The table below lists the estimated Vickers hardness, formation energy and bulk modulus of 9 crystals that contain aluminium, as calculated with PET-OMAD-S in UPET.

```
crystal        structure  estimated Vickers hardness (GPa)  formation energy (eV/atom)  bulk modulus (GPa)
GaAl3N4               Pm                              16.6                      -1.271                 192
AlInP2               R3m                               5.1                      -0.362                  73
AlGa2In3AsP5          P1                               5.1                      -0.302                  69
AlGaIn3Sb5            Cm                               3.4                      -0.086                  46
Ga3AlN4             P3m1                              15.8                      -0.828                 187
Al3Ga3SbAs3P2         Cm                               5.8                      -0.351                  67
AlGa3In2N6          P3m1                              11.6                      -0.483                 160
AlGaIn2Sb4           I-4                               3.4                      -0.094                  45
AlB2PN2             P3m1                              18.4                      -0.670                 208
```

In general, the higher the bulk modulus, the higher the estimated Vickers hardness, with some exceptions. AlInP2 and Al3Ga3SbAs3P2 form an exception: the higher bulk modulus belongs to AlInP2 (73 GPa, compared with 67 GPa), whereas its estimated Vickers hardness (5.1 GPa) is lower than that of Al3Ga3SbAs3P2 (5.8 GPa).

It remains outside the scope of such calculations to show whether all these crystals can be made, and some are known only on paper.